## Computed elastic constant C11, elastic constant C44 and lattice parameter a of crystals of space group P6_3/mmc that contain silicon

We calculated elastic constant C11, elastic constant C44 and lattice parameter a for 12 crystals of space group P6_3/mmc that contain silicon. The method was PBEsol, and the program was VASP.

| crystal | C11 (GPa) | C44 (GPa) | a (Å) |
|---|---|---|---|
| SiSn | 118 | 31 | 4.24 |
| LiLaSi | 123 | 48 | 4.50 |
| Zr2RuSi | 132 | 68 | 3.33 |
| SiGe | 165 | 47 | 3.91 |
| LaZnSi | 182 | 64 | 4.18 |
| Nb2SiS | 222 | 151 | 3.29 |
| Nb2SiAs | 230 | 153 | 3.63 |
| HfTiSi | 272 | 88 | 4.49 |
| ZrBeSi | 315 | 144 | 3.72 |
| TiBeSi | 316 | 129 | 3.66 |
| HfBeSi | 325 | 148 | 3.69 |
| TaBeSi | 357 | 138 | 3.66 |

The elastic constant C44 ranges from 31 GPa for SiSn to 153 GPa for Nb2SiAs. As a tendency, a higher elastic constant C44 goes with a higher elastic constant C11. Nb2SiS and TiBeSi go against the tendency. The elastic constant C44 is higher for Nb2SiS, at 151 GPa against 129 GPa. Its elastic constant C11 is still lower, at 222 GPa against 316 GPa. The mean elastic constant C44 is 140 GPa among the 4 crystals that contain beryllium. It is 81 GPa among the others.